## Crystals of three elements: calculated longitudinal speed of sound, volume per atom and elastic constant C12

For 12 crystals of three elements, the longitudinal speed of sound, volume per atom and elastic constant C12 were calculated with PBEsol using the unnamed code and are given below.

| crystal | longitudinal speed of sound (km/s) | volume per atom (Å³) | C12 (GPa) |
|---|---|---|---|
| TaNb3C4 (R-3m) | 8.051 | 10.998 | 166.6 |
| Al3Ni2Ru (P4/mmm) | 6.876 | 12.276 | 150.8 |
| Sn2As2O7 (Fd-3m) | 6.614 | 12.163 | 100.4 |
| Ru4Si3Ge (R3) | 6.394 | 13.194 | 153.2 |
| Nb2RuC (P6_3/mmc) | 6.374 | 13.540 | 202.3 |
| Fe6Ge2C (P-62m) | 6.209 | 10.735 | 203.5 |
| Al4CuIr5 (P4/mmm) | 5.446 | 13.222 | 171.1 |
| Al3CuAg (P3m1) | 5.178 | 15.986 | 88.0 |
| AlGaS5 (I-4) | 4.720 | 20.061 | -15.3 |
| InCu4Pd (F-43m) | 4.654 | 13.309 | 127.9 |
| Zr6GeBi2 (P-62m) | 4.653 | 22.021 | 93.5 |
| Pt4GeTe5 (R-3m) | 3.776 | 21.529 | 72.3 |

Of the crystals listed, Zr6GeBi2 has the largest volume per atom (22.021 Å³) and Fe6Ge2C the smallest (10.735 Å³). In general, the volume per atom is smaller where the longitudinal speed of sound is higher. Al3Ni2Ru and Fe6Ge2C run against this tendency. The longitudinal speed of sound is 6.876 km/s for Al3Ni2Ru and 6.209 km/s for Fe6Ge2C, but the volume per atom of Al3Ni2Ru, 12.276 Å³, is larger than that of Fe6Ge2C, 10.735 Å³. With nearly equal longitudinal speed of sound, 4.720 km/s for AlGaS5 and 4.654 km/s for InCu4Pd, the two crystals still differ clearly in volume per atom, 20.061 Å³ compared with 13.309 Å³. Crystals that contain carbon, 3 in this table, reach a mean volume per atom of 11.758 Å³. The remaining crystals have a mean of 15.973 Å³.